# Table of bulk modulus, formation energy and Poisson's ratio, crystals of three elements

Calculated bulk modulus, formation energy and Poisson's ratio for 8 crystals of three elements follow. Method: PBEsol, program: unnamed code.

| crystal | bulk modulus (GPa) | formation energy (eV/atom) | Poisson's ratio |
|---|---|---|---|
| NbRu4Mo (C2/m) | 281.72 | 0.16 | 0.3726 |
| W2MoSi6 (Fmmm) | 228.34 | -0.50 | 0.1642 |
| Al2Ni5Pt (I4/mmm) | 210.33 | -0.50 | 0.2994 |
| GaPd5P (P4/mmm) | 193.55 | -0.61 | 0.3292 |
| MgZnF4 (I4_1md) | 104.17 | -2.91 | 0.3209 |
| ZnHgS2 (P6_3mc) | 66.55 | -0.48 | 0.3493 |
| In2AsP (Pmn2_1) | 59.99 | -0.20 | 0.2972 |
| Mg3Te2Se (I-4m2) | 39.46 | -0.94 | 0.3575 |

Sorting by Poisson's ratio gives no recognisable pattern in formation energy.